### Point defects in crystals that contain silicon: calculated defect formation energy, outward shift of the neighbours and maximum shift of a host atom

Using VASP 6.6.1 with PBEsol, I obtained defect formation energy, outward shift of the neighbours and maximum shift of a host atom for 12 point defects in crystals that contain silicon. These are listed in the table.

| crystal | crystal structure | defect | defect formation energy (eV) | mean outward shift of neighbours (Å) | max. shift of a host atom (Å) |
|---|---|---|---|---|---|
| TaSi4C5 | P3m1 | Si vacancy (site 2 of 4), cell of 39 atoms | 5.452 | 0.17 | 0.178 |
| Si5GeC4 | Cm | Si vacancy (site 3 of 5), cell of 29 atoms | 4.966 | 0.27 | 0.363 |
| SrSiN2 | P2_1/c | N vacancy (3-fold site), cell of 31 atoms | 4.419 | -0.20 | 0.311 |
| LaNi2Si | R-3m | Si vacancy, cell of 31 atoms | 3.571 | -0.04 | 0.043 |
| Hf3Ti4TaSi8 | Pm | Ti vacancy (site 3 of 4), cell of 31 atoms | 3.385 | -0.04 | 0.103 |
| CoSi2 | fluorite | Si-on-Co antisite, cell of 24 atoms | 3.208 | 0.14 | 0.144 |
| La2Al3Si | P-6m2 | Si vacancy, cell of 23 atoms | 2.379 | -0.09 | 0.087 |
| NiIrSi2 | Pmm2 | Ni-on-Si antisite (next to 2 Ir, 4 Ni and 6 Si), cell of 32 atoms | 1.298 | -0.02 | 0.151 |
| Si2GeC | R3m | C vacancy (site 1 of 2), cell of 31 atoms | 1.282 | -0.19 | 0.699 |
| ZrCuSiAs | P4/nmm | Cu-on-Si antisite, cell of 32 atoms | 0.982 | 0.00 | 0.059 |
| MnNi2Si | Heusler | Ni vacancy, cell of 31 atoms | 0.724 | -0.11 | 0.223 |
| Si2Sn | I4/mmm | Sn-on-Si antisite, cell of 27 atoms | 0.491 | 0.27 | 0.266 |

No clear connection between the defect formation energy and the outward shift of the neighbours shows up in these results. The defects are neutral, and their energies are for atoms exchanged with the pure elements.